**Calculated band gaps of crystals of space group I4/mmm**

Calculated with LDA in Elk, the band gaps of 8 crystals of space group I4/mmm are collected in the table below. Before these calculations, all structures were relaxed with r2SCAN+D3(BJ). From the formula alone follows the mean atomic mass, which is therefore not a calculated quantity.

```
crystal	mean atomic mass (u)	band gap (eV)
LiCl	21.2	5.43
HgBr	140.2	1.71
HgI	163.7	1.30
BaS2	67.2	1.06
I	126.9	0.00
WAs2	111.2	0.00
WP2	81.9	0.00
WGe2	109.7	0.00
```

Averaged over the 3 crystals that contain tungsten, the band gap comes to 0.00 eV. For the others the mean is 1.90 eV. Between the band gap and the mean atomic mass, no clear relation can be seen in these results.